**Surface energy, band gap and work function of films that contain oxygen**

The surface energy, band gap and work function shown for these 16 films that contain oxygen are calculated values, obtained with PBEsol in VASP.

<table>
<tr><th>crystal</th><th>crystal structure</th><th>film</th><th>surface energy (J/m²)</th><th>band gap (eV)</th><th>work function (eV)</th></tr>
<tr><td>AgO(101)</td><td>P4_2/mmc</td><td>11.1 Å</td><td>0.55</td><td>0.00</td><td>5.533</td></tr>
<tr><td>VCr2O6(001)</td><td>P4_2/mnm</td><td>12.8 Å</td><td>1.57</td><td>0.00</td><td>4.396</td></tr>
<tr><td>NaO2(010)</td><td>Pnnm</td><td>13.9 Å</td><td>0.37</td><td>0.00</td><td>4.791</td></tr>
<tr><td>RuO2(110)</td><td>I4_1/amd</td><td>6.7 Å</td><td>1.70</td><td>0.00</td><td>4.753</td></tr>
<tr><td>Y2CO(10-10)</td><td>R-3m</td><td>4.0 Å</td><td>1.81</td><td>0.00</td><td>3.187</td></tr>
<tr><td>TiOF(0001)</td><td>R-3m</td><td>17.3 Å</td><td>0.24</td><td>0.00</td><td>4.033</td></tr>
<tr><td>WO3(11-20)</td><td>P6/mmm</td><td>4.9 Å</td><td>2.02</td><td>0.00</td><td>5.873</td></tr>
<tr><td>SrMg2CO(11-20)</td><td>P3m1</td><td>5.6 Å</td><td>1.02</td><td>0.00</td><td>3.131</td></tr>
<tr><td>Sr2FeClO3(100)</td><td>P4/nmm</td><td>9.7 Å</td><td>0.82</td><td>0.00</td><td>3.364</td></tr>
<tr><td>RuWO4(100)</td><td>Cmmm</td><td>10.2 Å</td><td>1.73</td><td>0.00</td><td>5.555</td></tr>
<tr><td>RhO2(110)</td><td>rutile</td><td>6.3 Å</td><td>1.38</td><td>0.00</td><td>6.480</td></tr>
<tr><td>LiVO2(11-20)</td><td>R-3m</td><td>4.1 Å</td><td>1.51</td><td>0.00</td><td>3.101</td></tr>
<tr><td>VO2(001)</td><td>P4_2/mnm</td><td>7.0 Å</td><td>1.44</td><td>0.00</td><td>4.710</td></tr>
<tr><td>MoO2(100)</td><td>rutile</td><td>9.2 Å</td><td>1.37</td><td>0.00</td><td>4.543</td></tr>
<tr><td>PbO2(110)</td><td>rutile</td><td>14.1 Å</td><td>0.70</td><td>0.00</td><td>7.455</td></tr>
<tr><td>Ca4Bi2O(100)</td><td>I4/mmm</td><td>7.1 Å</td><td>0.95</td><td>0.00</td><td>3.523</td></tr>
</table>

Knowing the work function of a crystal here says little about its surface energy. The highest surface energy in the table belongs to WO3(11-20), at 2.02 J/m², and the lowest surface energy to TiOF(0001), at 0.24 J/m². With work functions of 4.791 eV and 4.753 eV, NaO2(010) and RuO2(110) are almost level in work function, but not in surface energy, where they reach 0.37 J/m² and 1.70 J/m².